### Calculated values of maximum shift of a host atom and outward shift of the neighbours for silver vacancies

Using the unnamed code, we computed the maximum shift of a host atom and outward shift of the neighbours of 7 silver vacancies at the LDA level. The results are listed in the table.

```json
[
  {"crystal": "TiAg", "crystal structure": "P4/nmm", "defect": "Ag vacancy, cell of 31 atoms", "max. shift of a host atom (Å)": 0.05, "mean outward shift of neighbours (Å)": -0.03},
  {"crystal": "LiAg2", "crystal structure": "P2/m", "defect": "Ag vacancy (next to 10 Ag and 2 Li), cell of 23 atoms", "max. shift of a host atom (Å)": 0.09, "mean outward shift of neighbours (Å)": -0.04},
  {"crystal": "Ti2InAg", "crystal structure": "P4mm", "defect": "Ag vacancy, cell of 31 atoms", "max. shift of a host atom (Å)": 0.11, "mean outward shift of neighbours (Å)": -0.04},
  {"crystal": "GaAgO2", "crystal structure": "P3m1", "defect": "Ag vacancy, cell of 35 atoms", "max. shift of a host atom (Å)": 0.13, "mean outward shift of neighbours (Å)": -0.05},
  {"crystal": "Cu2AgSn", "crystal structure": "P2_1/m", "defect": "Ag vacancy, cell of 31 atoms", "max. shift of a host atom (Å)": 0.21, "mean outward shift of neighbours (Å)": -0.05},
  {"crystal": "Cu3Ag3Sn2", "crystal structure": "Pmm2", "defect": "Ag vacancy (site 2 of 2), −0.75% biaxial strain in the (100) plane, cell of 31 atoms", "max. shift of a host atom (Å)": 0.28, "mean outward shift of neighbours (Å)": -0.07},
  {"crystal": "Ag2O", "crystal structure": "Pn-3m", "defect": "Ag vacancy, cell of 47 atoms", "max. shift of a host atom (Å)": 0.31, "mean outward shift of neighbours (Å)": -0.31}
]
```

For the majority of entries, a crystal whose maximum shift of a host atom is larger than that of another has a smaller outward shift of the neighbours.